### Summary of computed mean nearest-neighbour distance, maximum zone-centre phonon frequency without LO shift and minimum optical phonon frequency for crystals that contain antimony

The following table contains the calculated mean nearest-neighbour distance, maximum zone-centre phonon frequency without LO shift and minimum optical phonon frequency for 10 crystals that contain antimony. All values were obtained with optB88-vdW in CP2K 2026.2.

```
crystal    structure  mean nearest-neighbour distance (Å)  max. phonon at Γ, no LO shift (cm⁻¹)  min. optical phonon at Γ (cm⁻¹)
ZnSnSb2        P-4m2                                2.742                                   194                               52
AlGaInSb3       P3m1                                2.735                                   300                               37
Ge3Sb4         Fd-3m                                2.778                                   166                              -45
AlGaSbP         Pmm2                                2.496                                   380                              106
In2SbAs         P3m1                                2.745                                   193                               30
BiSbTe3         P2/m                                3.128                                   148                               29
K3Sb        P6_3/mmc                                3.523                                   134                               37
PdSb2           Pa-3                                2.759                                   175                               57
GaInSbP          R3m                                2.525                                   311                               65
GaBSb2         P-4m2                                2.453                                   499                               58
```

The ranking by maximum zone-centre phonon frequency without LO shift reproduced the ranking by mean nearest-neighbour distance exactly, but in reverse. With 3.523 Å, K3Sb showed the largest mean nearest-neighbour distance of all entries. At the other end, the mean nearest-neighbour distance of GaBSb2 was 2.453 Å. Imaginary frequencies were given as negative entries in the phonon table, and they showed that the structure was not stable as modelled.